# Crystals that contain germanium: minimum direct gaps

This page collects the calculated minimum direct gaps of 8 crystals that contain germanium, obtained with r2SCAN in VASP. Before these calculations, the crystal structures had been relaxed with PBEsol. Mean atomic masses come from the formulas, not from the calculations.

```
crystal             mean atomic mass (u)  minimum direct gap (eV)
HfSiGeO6 (P1)                      41.69                      5.2
TiGeO4 (F-43m)                     30.75                      4.9
SiGeO4 (C222_1)                    27.45                      4.8
GeO2 (C2/c)                        34.88                      3.6
La2MgGeO6 (P4/mmm)                 47.07                      3.6
Hf3Ge3N8 (R3)                      61.82                      2.8
Ba3GeSe4 (Pm-3m)                  100.06                      1.4
Ba3Ge2 (P4_32_12)                 111.45                      0.7
```

At 5.2 eV, the minimum direct gap of HfSiGeO6 is the largest in the table. At 0.7 eV, that of Ba3Ge2 is the smallest. A higher mean atomic mass tends to go with a smaller minimum direct gap.

Not all crystals follow this. HfSiGeO6 has a higher mean atomic mass than SiGeO4 (41.69 u against 27.45 u) but a larger minimum direct gap (5.2 eV against 4.8 eV). Of the crystals, 5 contain oxygen. Their mean minimum direct gap is 4.4 eV, against 1.6 eV for the others.